The table below lists the mean nearest-neighbour distance, shear modulus and bulk modulus of 8 crystals that contain strontium, calculated with SevenNet-0+D3(BJ) in SevenNet. Mean atomic masses are listed for reference. They follow from the formulas rather than from the calculations.

```
crystal        structure  mean atomic mass (u)  mean nearest-neighbour distance (Å)  shear modulus (GPa)  bulk modulus (GPa)
SrTi2PbO6          Fm-3m                  48.7                               2.1280                 95.9                 174
BaSrTiSnO6          Pmmm                  48.8                               2.1609                 92.4                 156
Sr2ZrHfO6           Pmm2                  54.1                               2.1904                 72.8                 156
Sr2CaGa3Ge3H3         R3                  53.8                               2.1157                 16.1                  47
Ba2Sr4SnPbO2       P-4m2                  98.3                               2.8309                 20.7                  44
SrTl2O2             R-3m                 105.7                               2.5657                 11.9                  37
BaSrTl4O4           P2/m                 110.6                               2.5929                  9.1                  34
Sr2I2O              Cmmm                  89.0                               2.8854                 15.2                  33
```

The shear modulus ranges from 9.1 GPa for BaSrTl4O4 to 95.9 GPa for SrTi2PbO6. Crystals with a higher shear modulus tend to have a higher bulk modulus as well, though the trend is not strict. Among the crystals that break the pattern are Ba2Sr4SnPbO2 and Sr2CaGa3Ge3H3, where a higher shear modulus for Ba2Sr4SnPbO2 (20.7 GPa against 16.1 GPa) goes with a lower bulk modulus (44 GPa against 47 GPa).